# Computed values of formation energy and density for crystals that contain oxygen

For 10 crystals that contain oxygen, the formation energy and density were computed at the MACE-MPA-0 level with MACE 0.3.16. The results are collected in the table.

```
crystal            structure  formation energy (eV/atom)  density (g/cm³)
Hf3NbO8                Pm-3m                       −3.36              9.7
SrCaZrTiO6             F-43m                       −3.27              4.5
Ba2BiSbO6                R-3                       −2.20              7.1
SrNb2Sn3O9             P-3m1                       −2.13              5.2
In2Si3O9            P6_3/mcm                       −2.45              4.2
CdIrO3                  Cmcm                       −0.94             10.0
ScAl3Cu2O8              R-3m                       −2.46              4.4
LiAsO3                  R-3c                       −1.46              3.7
LaTiO3      cubic perovskite                       −3.34              6.3
Ti3SnPb2O9            P4/mmm                       −2.41              7.3
```

No clear relation between the formation energy and the density is apparent in this table. The density is 9.7 g/cm³ for Hf3NbO8 and 6.3 g/cm³ for LaTiO3, a clear difference, even though the formation energy is almost the same (−3.36 eV/atom and −3.34 eV/atom).